Crystals of space group P2/m that contain oxygen: mean nearest-neighbour distance and band gap

For 9 crystals of space group P2/m that contain oxygen, the mean nearest-neighbour distance and band gap were calculated with VASP at the r2SCAN level and are given in the table. The mean atomic mass is not a result of the calculations. It follows directly from the chemical formula.

\begin{tabular}{lrrr}
\hline
crystal & mean nearest-neighbour distance (Å) & band gap (eV) & mean atomic mass (u) \\
\hline
ZrHfO & 2.3081 & 0.0 & 95.2 \\
ZnCd5O6 & 2.2852 & 0.0 & 60.3 \\
Ir3WO8 & 1.9665 & 0.0 & 74.0 \\
TiRu2WO8 & 1.9449 & 0.0 & 46.8 \\
CoCuPd2O4 & 1.9263 & 0.0 & 49.9 \\
Nb2O5 & 1.9225 & 2.1 & 38.0 \\
Co2CuPtO4 & 1.9047 & 0.0 & 55.1 \\
Zr2SiGeO8 & 1.8915 & 2.0 & 34.3 \\
Co2NiCuO4 & 1.8453 & 0.0 & 38.0 \\
\hline
\end{tabular}

Of all crystals in the table, ZrHfO has the largest mean nearest-neighbour distance, at 2.3081 Å. Co2NiCuO4 has the smallest, at 1.8453 Å. Crystals with a larger mean nearest-neighbour distance mostly also have a higher mean atomic mass. TiRu2WO8 has a larger mean nearest-neighbour distance than Co2CuPtO4 (1.9449 Å against 1.9047 Å), but its mean atomic mass is lower (46.8 u against 55.1 u).